Calculations with SevenNet-l3i5 in SevenNet 0.13.0 were carried out for 12 crystals that contain selenium, and the resulting formation energy, volume per atom and density are tabulated below.

| crystal | structure | formation energy (eV/atom) | volume per atom (Å³) | density (g/cm³) |
|---|---|---|---|---|
| CsBiTeSe | Pmm2 | -0.5914 | 53.2 | 4.3 |
| CsGaTeSe | Pmm2 | -0.7262 | 40.7 | 4.2 |
| Pb7SeS6 | R3m | -0.3951 | 36.6 | 5.6 |
| Cd2Hg3Te3Se2 | Cm | -0.3184 | 34.2 | 6.6 |
| Ba2TiSnSe6 | P4/mmm | -1.1464 | 28.8 | 5.3 |
| Cd2SeS | R3m | -0.6332 | 28.0 | 5.0 |
| Mg5ZnSe6 | R3 | -1.1534 | 26.5 | 3.5 |
| Hg4TeSe3 | Cmmm | -0.0430 | 25.7 | 9.4 |
| Sn4SeS3 | C2/m | -0.4122 | 25.6 | 5.3 |
| Cr2CuSe4 | spinel | -0.4983 | 20.1 | 5.7 |
| Co2NiSe4 | C2/m | -0.2985 | 16.5 | 7.1 |
| TeSeO6 | R-3 | -0.4588 | 11.0 | 5.7 |

Crystals with a higher formation energy tend to have a higher density as well. CsBiTeSe does not follow this tendency. Compared with Ba2TiSnSe6, it has the higher formation energy (-0.5914 eV/atom against -1.1464 eV/atom), but the lower density (4.3 g/cm³ against 5.3 g/cm³). Sn4SeS3 is also an exception. Although a higher formation energy is recorded for Sn4SeS3 than for Cr2CuSe4 (-0.4122 eV/atom vs. -0.4983 eV/atom), a lower density is obtained for it (5.3 g/cm³ vs. 5.7 g/cm³). The density ranges from 3.5 g/cm³ for Mg5ZnSe6 to 9.4 g/cm³ for Hg4TeSe3.